# Data for crystals of three elements: mean nearest-neighbour distance, band gap and net spin moment per atom

The table below lists the mean nearest-neighbour distance, band gap and net spin moment per atom of 8 crystals of three elements, as I calculated them with r2SCAN+rVV10 in the unnamed plane-wave code. Unlike the other columns, the mean atomic mass comes from the formula, not from the calculations.

```
crystal	structure	mean nearest-neighbour distance (Å)	band gap (eV)	net moment per atom (μB)	mean atomic mass (u)
NiH2O2	C2/m	1.1843	2.5	0.0	18.5
MnH2O2	C2/m	1.2096	1.6	0.0	17.8
BaCo2O3	Cmmm	1.9824	0.0	0.4	50.5
Ga2CoS4	P-3m1	2.2683	0.0	0.1	46.7
TiGaCl6	R3	2.3754	0.5	0.1	41.3
Fe4Co3Ni	Im-3m	2.4499	0.0	2.3	57.4
Mn3CdGe2	P6/mmm	2.5409	0.0	1.5	70.4
Al2CoPd6	Cm	2.5627	0.0	0.3	83.5
```

Where the mean atomic mass is higher, the mean nearest-neighbour distance tends to be larger too. One deviation concerns BaCo2O3 and TiGaCl6: with 50.5 u against 41.3 u, BaCo2O3 has the higher mean atomic mass, yet its mean nearest-neighbour distance, 1.9824 Å, is smaller than the 2.3754 Å of TiGaCl6. No crystal here has a mean nearest-neighbour distance above that of Al2CoPd6 (2.5627 Å) or below that of NiH2O2 (1.1843 Å).